The table lists the work function and surface energy of 12 films that contain niobium, calculated with PBE in Quantum ESPRESSO.

```
crystal           crystal structure    film  work function (eV)  surface energy (J/m²)
NbNi3(100)                     Pmmn   6.4 Å                4.69                  2.117
NbPt2(010)                     Immm   4.0 Å                5.41                  2.471
NbC(001)                  rock salt  13.5 Å                3.73                  1.355
TaNbTc2(110)                Heusler   9.0 Å                4.58                  2.837
TaNb3V2N6(10-10)              P-62m   8.7 Å                4.09                  2.715
TiNbRu2(110)                 P4/mmm   4.4 Å                4.29                  2.147
NbTe4(110)                   P4/mcc   9.4 Å                4.11                  0.136
NbN(10-10)                NiAs type   7.8 Å                3.65                  2.150
TaNb2C3(001)                   Immm   9.5 Å                3.78                  2.936
NbMo2(100)                     Fmmm   4.8 Å                3.70                  3.056
ZrHfNbN3(010)                  Imm2   4.5 Å                2.73                  1.344
Nb2AsP(010)                    Imm2   6.9 Å                4.60                  2.364
```

- The work function and the surface energy showed no evident connection across these crystals.
- For NbC(001) the work function was 3.73 eV and the surface energy 1.355 J/m². For TaNb2C3(001) the work function was close, at 3.78 eV, but the surface energy was 2.936 J/m².
- Averaged over the 3 crystals that contain nitrogen, the work function was 3.49 eV, against 4.32 eV for the rest.